### Table of maximum zone-centre phonon frequency without LO shift and mean nearest-neighbour distance for crystals of space group Imm2 that contain oxygen

For 10 crystals of space group Imm2 that contain oxygen, the maximum zone-centre phonon frequency without LO shift and mean nearest-neighbour distance were calculated with MACE-MPA-0 using MACE, and the results are given below. The mean atomic mass requires no calculation beyond the formula itself.

| crystal | max. phonon at Γ, no LO shift (cm⁻¹) | mean atomic mass (u) | mean nearest-neighbour distance (Å) |
|---|---|---|---|
| CaZrAl2O6 | 744 | 28 | 1.96 |
| SrZrAl2O6 | 747 | 33 | 1.98 |
| BaZrAl2O6 | 728 | 38 | 2.01 |
| LuYGa2O6 | 672 | 50 | 2.03 |
| MgZnCdO3 | 534 | 42 | 2.04 |
| ScAlBi2O6 | 638 | 59 | 2.06 |
| KCu2AuO2 | 650 | 66 | 2.07 |
| RbInPdO3 | 568 | 59 | 2.13 |
| ZnCdSnO3 | 409 | 57 | 2.14 |
| BaSrPb2O6 | 606 | 74 | 2.28 |

The maximum zone-centre phonon frequency without LO shift ranges from 409 cm⁻¹ for ZnCdSnO3 to 747 cm⁻¹ for SrZrAl2O6. Where the mean nearest-neighbour distance is larger, the maximum zone-centre phonon frequency without LO shift is usually lower. Compare KCu2AuO2 and MgZnCdO3: the mean nearest-neighbour distance is 2.07 Å for KCu2AuO2 and 2.04 Å for MgZnCdO3, yet the maximum zone-centre phonon frequency without LO shift of KCu2AuO2, 650 cm⁻¹, is higher than that of MgZnCdO3, 534 cm⁻¹.